Point defects in crystals that contain barium: calculated change in volume per atom and distance to the site's neighbours

For 7 point defects in crystals that contain barium we calculated the change in volume per atom and distance to the site's neighbours with SevenNet-l3i5, using SevenNet 0.13.0. The results are collected in the table below.

| crystal | crystal structure | defect | change in volume (%) | mean distance to neighbours (Å) |
|---|---|---|---|---|
| BaSi2 | CdI2 type | 11.1% Ta | -2.704 | 2.7663 |
| BaCu2AsP | I4mm | Sn-doped, cell of 25 atoms | 2.359 | 2.6911 |
| Ba2LaNbO6 | C2/m | Cl-doped, cell of 30 atoms | 3.491 | 2.6034 |
| Ba3Sr3Pb2O2 | P-4m2 | 8.33% Ca | -0.511 | 2.4609 |
| Ba3HfTi2O9 | Cmm2 | F-doped, cell of 30 atoms | 0.786 | 2.2086 |
| BaB6 | Pm-3m | 2.08% Cl | 2.119 | 2.1255 |
| Ba2AgIO6 | Fm-3m | Br-doped, cell of 40 atoms | -1.786 | 1.8906 |

Comparing the distance to the site's neighbours column with the change in volume per atom column, we find no clear pattern between the two. The largest distance to the site's neighbours in the table belongs to BaSi2 with 11.1% Ta, and the smallest distance to the site's neighbours belongs to Br-doped Ba2AgIO6.